# Computed bulk modulus, maximum zone-centre phonon frequency without LO shift and volume per atom of elemental crystals

This table collects calculated bulk modulus, maximum zone-centre phonon frequency without LO shift and volume per atom for 10 elemental crystals. The calculations used MACE-MPA-0 and were carried out in MACE.

| crystal | structure | bulk modulus (GPa) | max. phonon at Γ, no LO shift (cm⁻¹) | volume per atom (Å³) |
|---|---|---|---|---|
| Si | I4_1/amd | 100.3 | 255.94 | 15.18 |
| Al | hcp | 76.7 | 233.99 | 16.46 |
| Na | hcp | 7.8 | 120.60 | 36.47 |
| Sc | hcp | 39.5 | 224.09 | 24.32 |
| Cu | hcp | 130.3 | 236.29 | 12.04 |
| Si | diamond | 86.3 | 423.90 | 20.43 |
| Ag | hcp | 79.8 | 145.87 | 18.02 |
| Be | hcp | 168.9 | 681.32 | 7.76 |
| Sn | I4_1/amd | 45.6 | 109.27 | 28.44 |
| Os | hcp | 431.8 | 170.65 | 14.24 |

The bulk modulus mostly decreases as the volume per atom increases, with some exceptions. Si (diamond) is an exception to this: its volume per atom is larger than that of Al (20.43 Å³ against 16.46 Å³), yet its bulk modulus is higher (86.3 GPa against 76.7 GPa). Of the crystals in the table, Os has the highest bulk modulus, at 431.8 GPa, and Na has the lowest bulk modulus, at 7.8 GPa.